For 8 point defects in crystals that contain antimony, the table gives the distance to the site's neighbours and change in volume per atom that PBE calculations in SIESTA yield.

| crystal | crystal structure | defect | mean distance to neighbours (Å) | change in volume (%) |
|---|---|---|---|---|
| In3SbAs2 | P3m1 | Si-doped, cell of 24 atoms | 2.6173 | -2.302 |
| In6SbAs5 | P3m1 | 5.56% Cd | 2.6975 | -0.231 |
| GaSb | zinc blende | 12.5% Se | 2.6986 | 0.013 |
| In2SbP | P-4m2 | 6.25% Sn | 2.7664 | 0.758 |
| AlIn2SbP2 | P3m1 | Sn-doped, cell of 36 atoms | 2.6595 | 0.791 |
| InSb | I-4m2 | 12.5% Sn, +1% biaxial strain in the (001) plane | 2.9326 | 1.377 |
| GaInSb2 | P-4m2 | 25% Cd | 2.8166 | 1.757 |
| SrCu2Sb2 | P4/nmm | 12.5% Au | 2.8856 | 2.087 |

In most cases, a crystal with a larger change in volume per atom also shows a larger distance to the site's neighbours. The tendency does not hold for Sn-doped AlIn2SbP2 and GaSb with 12.5% Se. Although Sn-doped AlIn2SbP2 has a larger change in volume per atom (0.791 % against 0.013 %), its distance to the site's neighbours is smaller than that of GaSb with 12.5% Se (2.6595 Å against 2.6986 Å). The smallest distance to the site's neighbours belongs to Si-doped In3SbAs2 (2.6173 Å), the largest distance to the site's neighbours to InSb with 12.5% Sn (2.9326 Å).